# Computed band gaps for a set of crystals that contain magnesium

For 9 crystals that contain magnesium, the band gaps were calculated with mBJ in VASP and are given in the table. Relaxation of the structures was done first, with HSE06. The mean atomic mass is not a calculated result. It follows from the formula.

| crystal | structure | band gap (eV) | mean atomic mass (u) |
|---|---|---|---|
| MgCN2 | R-3m | 5.2 | 16.08 |
| MgO2 | Pa-3 | 6.9 | 18.77 |
| Mg5CdO6 | P-6m2 | 3.4 | 27.49 |
| Mg2HfTiO6 | R3 | 4.9 | 37.10 |
| MgGeP2 | I-42d | 2.3 | 39.72 |
| Mg3ZnSe2S2 | Cmm2 | 3.8 | 45.04 |
| Mg5TeSe2S2 | Cm | 2.7 | 47.12 |
| MgSe | zinc blende | 4.0 | 51.64 |
| MgWN2 | P6_3/mmc | 1.3 | 59.04 |

The tendency is clear but not strict: a larger band gap usually means a lower mean atomic mass. The tendency fails for MgSe and MgGeP2. Although MgSe has the larger band gap (4.0 eV against 2.3 eV), its mean atomic mass is higher (51.64 u against 39.72 u).

Band gap ranges from 1.3 eV for MgWN2 to 6.9 eV for MgO2. The 3 crystals that contain oxygen have a mean band gap of 5.1 eV, the others one of 3.2 eV.